The table below lists the volume per atom, net spin moment per atom and density of states near the Fermi level of 12 crystals of space group Pmma, all calculated at the PBEsol level with VASP.

| crystal | volume per atom (Å³) | net moment per atom (μB) | DOS within 0.2 eV of the Fermi level (states/eV per atom) |
|---|---|---|---|
| YInCo2 | 17.17 | 0.53 | 1.34 |
| LuInCo2 | 16.61 | 0.54 | 1.29 |
| Co2SiGe | 11.74 | 0.22 | 1.19 |
| CoPd | 12.67 | 1.12 | 1.10 |
| Fe2CoNi | 10.75 | 1.75 | 1.08 |
| CoPt | 12.92 | 1.15 | 1.04 |
| FeNi2Au | 12.44 | 1.08 | 0.98 |
| MnCoTe2 | 17.77 | 0.61 | 0.86 |
| FeNi2Pt | 11.96 | 1.17 | 0.80 |
| FeCoNi2 | 10.55 | 1.35 | 0.71 |
| Fe3Co | 10.97 | 2.26 | 0.65 |
| MnCrTe2 | 21.16 | 1.83 | 0.64 |

The net spin moment per atom ranges from 0.22 μB for Co2SiGe to 2.26 μB for Fe3Co. There is a general tendency for the net spin moment per atom to be smaller in those crystals whose density of states near the Fermi level is higher. The tendency does not hold for Fe2CoNi and MnCoTe2. Although the density of states near the Fermi level of Fe2CoNi is higher (1.08 states/eV per atom as against 0.86 states/eV per atom), its net spin moment per atom of 1.75 μB is larger than the 0.61 μB of MnCoTe2.